Crystals that contain manganese: longitudinal speed of sound, mean nearest-neighbour distance, shear modulus and minimum optical phonon frequency

For 8 crystals that contain manganese, the longitudinal speed of sound, mean nearest-neighbour distance, shear modulus and minimum optical phonon frequency were calculated with PET-OMat-S in UPET 0.3.1. The results are listed in the table below.

```
crystal             longitudinal speed of sound (km/s)  mean nearest-neighbour distance (Å)  shear modulus (GPa)  min. optical phonon at Γ (cm⁻¹)
Mn2Fe3 (C2/m)                                    5.796                                 2.42                   75                              137
SrMn2O4 (I4_1/a)                                 5.672                                 2.00                   38                               22
MnFeGe4 (I422)                                   5.119                                 2.54                   70                              126
MnFeNi2 (Pmmm)                                   5.056                                 2.51                   60                              145
MnFeNi3Ir3 (P-4m2)                               4.666                                 2.59                  110                              100
CaLi3MnAs3 (R-3)                                 4.402                                 2.46                   21                               86
Mn2NiPt (Pmmm)                                   4.394                                 2.60                   56                              129
LaMnPb2 (I4/mmm)                                 2.949                                 3.11                   24                               42
```

Of the crystals listed, LaMnPb2 has the largest mean nearest-neighbour distance, 3.11 Å, and SrMn2O4 has the smallest, 2.00 Å. With some exceptions, the crystals with higher longitudinal speeds of sound are those with smaller mean nearest-neighbour distances. MnFeGe4 and CaLi3MnAs3 run against this tendency. Although the longitudinal speed of sound of MnFeGe4 is higher, 5.119 km/s as against 4.402 km/s, its mean nearest-neighbour distance (2.54 Å) is larger than that of CaLi3MnAs3 (2.46 Å).